Mean nearest-neighbour distance and formation energy of crystals that contain calcium

The table lists the mean nearest-neighbour distance and formation energy of 17 crystals that contain calcium. All values were calculated with r2SCAN in VASP.

| crystal | structure | mean nearest-neighbour distance (Å) | formation energy (eV/atom) |
|---|---|---|---|
| CaMg3 | Fm-3m | 3.23 | -0.05 |
| CaTe | rock salt | 3.19 | -1.91 |
| Ca3LaPb8 | P-4m2 | 3.16 | -0.35 |
| CaCd2Sb2 | P-3m1 | 2.96 | -0.59 |
| Ca3Ag3AsP2 | P3 | 2.78 | -0.88 |
| Ca3Ga8 | Immm | 2.69 | -0.52 |
| Ca2Cu2AsP | P-6m2 | 2.60 | -0.96 |
| CaCu4Pt | P-6m2 | 2.57 | -0.32 |
| Ca2LaPC | P4mm | 2.49 | -0.62 |
| Ca3ZnF8 | Pm-3m | 2.26 | -3.78 |
| CaH2 | rutile | 2.24 | -0.55 |
| Ca2AuO3 | C2/m | 2.17 | -2.17 |
| Ca2SnO4 | I4/mmm | 2.07 | -2.62 |
| Ca2NbO4 | I4/mmm | 2.06 | -3.04 |
| CaTiO3 | R3m | 2.00 | -3.43 |
| CaCo2O4 | Cmcm | 1.96 | -1.82 |
| CaV2O6 | Fm-3m | 1.94 | -2.66 |

In the table, the formation energy ranges from -3.78 eV/atom for Ca3ZnF8 to -0.05 eV/atom for CaMg3. So CaMg3 has the highest formation energy and Ca3ZnF8 the lowest formation energy. The mean nearest-neighbour distance and the formation energy tend to rise together. A crystal with a larger mean nearest-neighbour distance usually has a higher formation energy too.

An exception is CaTe. Its mean nearest-neighbour distance is larger than that of CaCu4Pt, at 3.19 Å against 2.57 Å. Its formation energy is lower, though, at -1.91 eV/atom against -0.32 eV/atom. Ca3ZnF8 and CaCo2O4 are also an exception. Ca3ZnF8 has the larger mean nearest-neighbour distance (2.26 Å against 1.96 Å), but its formation energy is lower (-3.78 eV/atom against -1.82 eV/atom).

We cannot tell from these calculations whether every crystal here can be made. Some are only on paper.